## Density, density of states near the Fermi level and volume per atom calculated for crystals with the bcc structure

The density, density of states near the Fermi level and volume per atom shown here were obtained from PBE+D3 calculations in CP2K 2026.2 for 6 crystals with the bcc structure.

```
crystal  density (g/cm³)  DOS within 0.2 eV of the Fermi level (states/eV per atom)  volume per atom (Å³)
Ca                  1.51                                                        1.5                 44.21
Mg                  1.76                                                        0.4                 22.99
Ga                  6.17                                                        0.4                 18.77
La                  6.27                                                        2.7                 36.81
In                  7.04                                                        0.5                 27.10
Sb                  7.45                                                        0.6                 27.12
```

Ca had the largest volume per atom of all the crystals, 44.21 Å³, whereas the volume per atom of Ga was the smallest, 18.77 Å³. When the crystals were compared, those with a higher density of states near the Fermi level mostly also had a larger volume per atom. This did not hold for La and Ca. The density of states near the Fermi level of La was higher, 2.7 states/eV per atom against 1.5 states/eV per atom, yet its volume per atom was smaller, 36.81 Å³ against 44.21 Å³.